# Reading a table of crystals that contain barium: elastic constant C13, elastic constant C11, shear modulus and formation energy

The table below lists the elastic constant C13, elastic constant C11, shear modulus and formation energy of 15 crystals that contain barium, all calculated with SevenNet-0 in SevenNet.

<table>
<tr><th>crystal</th><th>C13 (GPa)</th><th>C11 (GPa)</th><th>shear modulus (GPa)</th><th>formation energy (eV/atom)</th></tr>
<tr><td>Ba2HfTiO6 (P4/mmm)</td><td>97.0</td><td>293</td><td>97.97</td><td>−3.265</td></tr>
<tr><td>Ba2TaAlO6 (P4/mmm)</td><td>96.9</td><td>285</td><td>96.47</td><td>−2.986</td></tr>
<tr><td>BaSrHfSnO6 (P4/nmm)</td><td>84.3</td><td>265</td><td>89.69</td><td>−2.824</td></tr>
<tr><td>BaNaNb2O6 (P4/mmm)</td><td>91.8</td><td>276</td><td>83.69</td><td>−2.631</td></tr>
<tr><td>Ba2ZrRuO6 (P4/mmm)</td><td>96.8</td><td>255</td><td>72.97</td><td>−2.512</td></tr>
<tr><td>Ba2NbSnO6 (P4/mmm)</td><td>64.2</td><td>223</td><td>71.56</td><td>−2.520</td></tr>
<tr><td>Ba2NbInO6 (P4/mmm)</td><td>74.5</td><td>252</td><td>71.04</td><td>−2.542</td></tr>
<tr><td>Ba2RuSnO6 (P4/mmm)</td><td>97.7</td><td>219</td><td>68.89</td><td>−1.988</td></tr>
<tr><td>Ba2TaSbO6 (P4/mmm)</td><td>59.7</td><td>246</td><td>54.59</td><td>−2.507</td></tr>
<tr><td>Ba2NbBiO6 (P4/mmm)</td><td>55.9</td><td>220</td><td>49.87</td><td>−2.356</td></tr>
<tr><td>Ba4SrO5 (I4/mmm)</td><td>44.6</td><td>110</td><td>32.07</td><td>−2.583</td></tr>
<tr><td>Ba3HfO5 (I4/mcm)</td><td>44.3</td><td>90</td><td>25.90</td><td>−2.919</td></tr>
<tr><td>KBa4Sb3O (I4/mcm)</td><td>14.8</td><td>31</td><td>9.25</td><td>−1.343</td></tr>
<tr><td>Ba4ZnCdSn2 (R-3m)</td><td>12.6</td><td>32</td><td>6.47</td><td>−0.523</td></tr>
<tr><td>Ba4TlCdSn2 (R-3m)</td><td>13.0</td><td>30</td><td>5.28</td><td>−0.575</td></tr>
</table>

At one end of the range of formation energies stands Ba4ZnCdSn2, with −0.523 eV/atom. At the other end is Ba2HfTiO6, with −3.265 eV/atom. As a general tendency, where the formation energy is higher, the shear modulus is lower.

This does not hold for every pair. Although the formation energy of Ba2ZrRuO6 (−2.512 eV/atom) is higher than that of Ba3HfO5 (−2.919 eV/atom), the shear modulus of Ba2ZrRuO6 is higher: 72.97 GPa against 25.90 GPa. Of the crystals listed, 3 contain hafnium. Their mean formation energy is −3.003 eV/atom, against −2.089 eV/atom for the others.